**Results for crystals of space group P6_3mc: density and minimum optical phonon frequency**

The values below were calculated, not measured. They cover density and minimum optical phonon frequency for 14 crystals of space group P6_3mc and were obtained with r2SCAN in GPAW.

\begin{tabular}{lrr}
\hline
crystal & density (g/cm³) & min. optical phonon at Γ (cm⁻¹) \\
\hline
HgTe & 7.665 & 20.4 \\
Hg2SeS & 7.581 & 14.4 \\
Hg2TeS & 7.556 & 12.9 \\
HgS & 7.341 & 20.9 \\
ZnHgS2 & 6.057 & 26.4 \\
GeC & 5.883 & 123.0 \\
ZnTe & 5.671 & 35.5 \\
Ge3C & 5.561 & 56.4 \\
ZnCdSe2 & 5.447 & 31.1 \\
Cd2SeS & 5.167 & 26.8 \\
SiSn3 & 5.143 & 31.1 \\
Zn2TeS & 5.080 & 36.6 \\
SiGe3 & 4.615 & 55.4 \\
SiGe & 3.900 & 56.1 \\
\hline
\end{tabular}

The density ranged from 3.900 g/cm³ for SiGe to 7.665 g/cm³ for HgTe. In most pairs of crystals, the one with the higher minimum optical phonon frequency had the lower density. Against this tendency, GeC had a higher minimum optical phonon frequency than SiSn3 (123.0 cm⁻¹ and 31.1 cm⁻¹) but a higher density (5.883 g/cm³ and 5.143 g/cm³). A mean density of 7.240 g/cm³ was found for the 5 crystals that contain mercury, and of 5.163 g/cm³ for the others. Although Ge3C and SiGe were close in minimum optical phonon frequency (56.4 cm⁻¹, 56.1 cm⁻¹), their density was not: 5.561 g/cm³ for Ge3C, 3.900 g/cm³ for SiGe.